**Crystals that contain aluminium, density and volume per atom**

Listed below are the density and volume per atom of 8 crystals that contain aluminium, as calculated with revPBE in SIESTA 5.4.2. The mean atomic mass in the table is not a calculated result. It follows directly from the formula.

\begin{tabular}{lrrr}
\hline
crystal & density (g/cm³) & volume per atom (Å³) & mean atomic mass (u) \\
\hline
AlIn4As2N3 (R3m) & 5.5 & 20.3 & 67.81 \\
Al3AsPN (P3m1) & 3.0 & 18.4 & 33.47 \\
Al5As2N3 (I-4m2) & 3.6 & 15.0 & 32.68 \\
Li2AlAuN2 (Pmn2\_1) & 5.9 & 12.4 & 44.31 \\
YScAlN3 (I4mm) & 4.6 & 12.2 & 33.81 \\
Li2AlAgN2 (Pmn2\_1) & 4.4 & 11.2 & 29.46 \\
AlGaO3 (Cm) & 4.6 & 10.5 & 28.94 \\
Li2AlCuN2 (Pmn2\_1) & 3.7 & 9.9 & 22.07 \\
\hline
\end{tabular}

Of all crystals here, Li2AlCuN2 comes out with the smallest volume per atom, 9.9 Å³. At the other end is AlIn4As2N3, with 20.3 Å³. In most cases, the crystal with the larger volume per atom also has the higher mean atomic mass. Al3AsPN and Li2AlAuN2 go against this tendency. With a volume per atom of 18.4 Å³, Al3AsPN is above Li2AlAuN2 (12.4 Å³), while the mean atomic mass of Al3AsPN, 33.47 u, is lower than that of Li2AlAuN2, 44.31 u. Likewise, Al5As2N3 does not follow the tendency when set beside YScAlN3. Its volume per atom (15.0 Å³) is larger than that of YScAlN3 (12.2 Å³), while its mean atomic mass (32.68 u) is lower than that of YScAlN3 (33.81 u).